### Table of refractive index, elastic constant C44, shear modulus and static permittivity for crystals with the rock-salt structure

Listed below are 10 crystals with the rock-salt structure with their refractive index, elastic constant C44, shear modulus and static permittivity, all calculated with PBE using VASP.

| crystal | long-wavelength refractive index | C44 (GPa) | shear modulus (GPa) | static relative permittivity |
|---|---|---|---|---|
| AlN | 2.277 | 304.75 | 215.2 | 19.6 |
| LiF | 1.432 | 60.76 | 48.3 | 10.3 |
| CaS | 2.234 | 33.76 | 39.8 | 12.1 |
| KCl | 1.512 | 6.55 | 9.2 | 5.5 |
| AgBr | 2.425 | 7.50 | 8.6 | 16.7 |
| SrS | 2.156 | 26.07 | 32.4 | 11.9 |
| RbCl | 1.510 | 5.24 | 7.7 | 5.7 |
| CsF | 1.513 | 7.92 | 9.8 | 10.5 |
| BaSe | 2.302 | 15.77 | 21.5 | 14.1 |
| AgCl | 2.224 | 6.16 | 6.8 | 15.2 |

In general, the shear modulus is higher where the elastic constant C44 is higher. AgBr and KCl are one exception to this tendency: AgBr has the higher elastic constant C44 (7.50 GPa against 6.55 GPa), yet its shear modulus is lower (8.6 GPa against 9.2 GPa).